The table lists the bulk modulus, formation energy and mean nearest-neighbour distance of 10 crystals of space group Pm, calculated with PET-MAD-S 1.6 in UPET.

| crystal | bulk modulus (GPa) | formation energy (eV/atom) | mean nearest-neighbour distance (Å) |
|---|---|---|---|
| ZnHg3Te2Se2 | 43.19 | -0.318 | 2.6444 |
| SiGe4Sn2Pb | 53.09 | 0.145 | 2.5615 |
| Al5InAs5P | 67.13 | -0.577 | 2.4462 |
| Al3Ga3Au2Ir2 | 133.58 | -0.539 | 2.5174 |
| AlGa3In4SbN7 | 135.12 | -0.295 | 2.0365 |
| HfSiC2 | 174.90 | -0.294 | 1.9486 |
| ZrTa3Si4 | 186.29 | -0.604 | 2.4981 |
| NbSiC2 | 199.47 | -0.043 | 1.9430 |
| TiNb5W2C4 | 226.81 | -0.525 | 2.1480 |
| Ta8CN7 | 229.15 | -0.870 | 2.0087 |

The highest bulk modulus in the table is found for Ta8CN7 (229.15 GPa), the lowest for ZnHg3Te2Se2 (43.19 GPa). Crystals with a larger mean nearest-neighbour distance tend to have a lower bulk modulus, though not without exceptions. The tendency does not hold for TiNb5W2C4 compared with HfSiC2. With mean nearest-neighbour distance values of 2.1480 Å and 1.9486 Å, their bulk moduli are 226.81 GPa and 174.90 GPa, so the bulk modulus of TiNb5W2C4 is higher. Among the 4 crystals that contain carbon, the bulk modulus averages 207.58 GPa, against 103.07 GPa among the others. A similar mean nearest-neighbour distance does not imply a similar bulk modulus: AlGa3In4SbN7 and Ta8CN7, with 2.0365 Å and 2.0087 Å, have a bulk modulus of 135.12 GPa and 229.15 GPa, respectively.

Whether each of these crystals can actually be made is not established by such calculations, and some exist only on paper.